### Crystals of space group P4/mmm: calculated minimum optical phonon frequency and density

This table records the calculated minimum optical phonon frequency and density for 7 crystals of space group P4/mmm. All calculations were done with PBE in VASP.

\begin{tabular}{lrr}
\hline
crystal & min. optical phonon at Γ (cm⁻¹) & density (g/cm³) \\
\hline
NaBiSe2 & -114.57 & 6.109 \\
CoPdSi2 & 51.10 & 7.363 \\
BaZn4Si3 & 60.47 & 5.177 \\
Y2ZnRh & 91.04 & 6.678 \\
AlIn & 100.37 & 5.323 \\
Al2Cu & 132.36 & 3.978 \\
Li5CuSO2 & 140.30 & 2.363 \\
\hline
\end{tabular}

Of the crystals in the table, CoPdSi2 had the highest density, at 7.363 g/cm³, and Li5CuSO2 the lowest density, at 2.363 g/cm³. On the whole, the minimum optical phonon frequency was lower where the density was higher, although the tendency was not strict. The tendency did not hold for CoPdSi2 and NaBiSe2. Although the density of CoPdSi2 was higher (7.363 g/cm³, compared with 6.109 g/cm³), its minimum optical phonon frequency came out higher (51.10 cm⁻¹, compared with -114.57 cm⁻¹).

Volumes calculated with PBE are usually slightly larger than measured, so the densities reported here were likely slightly low. Negative entries in the phonon table stood for imaginary frequencies, and where they appeared, the structure was judged not to be stable in this form.